Using VASP 6.6.1 at the rMS-RPBEl level, we have calculated the mean nearest-neighbour distance and formation energy of 9 crystals of two elements, and the table below sets them side by side. The mean atomic mass listed in the table follows from the formula of each crystal and does not depend on the calculations.

| crystal | mean nearest-neighbour distance (Å) | mean atomic mass (u) | formation energy (eV/atom) |
|---|---|---|---|
| GeSn3 (I-42d) | 2.89 | 107 | 0.0667 |
| Ti2C (Fd-3m) | 2.11 | 36 | −0.6962 |
| SiSn3 (I-42d) | 2.83 | 96 | 0.1938 |
| Pt3Mo (I4/mmm) | 2.73 | 170 | −0.3153 |
| PdSi (Pnma) | 2.44 | 67 | −0.5629 |
| InSn3 (I-42d) | 3.03 | 118 | 0.0097 |
| Cu2Sn (cubic Laves) | 2.68 | 82 | 0.0136 |
| RhMo3 (Pm-3n) | 2.55 | 98 | −0.0027 |
| In2Cu (I4/mcm) | 2.77 | 98 | −0.0228 |

In most cases, a crystal with a higher formation energy also has a larger mean nearest-neighbour distance, though this should be read as a tendency rather than a strict rule. The tendency does not hold for SiSn3 and InSn3. With a higher formation energy (0.1938 eV/atom against 0.0097 eV/atom), SiSn3 still has a smaller mean nearest-neighbour distance (2.83 Å against 3.03 Å). The mean nearest-neighbour distance ranges from 2.11 Å for Ti2C up to 3.03 Å for InSn3.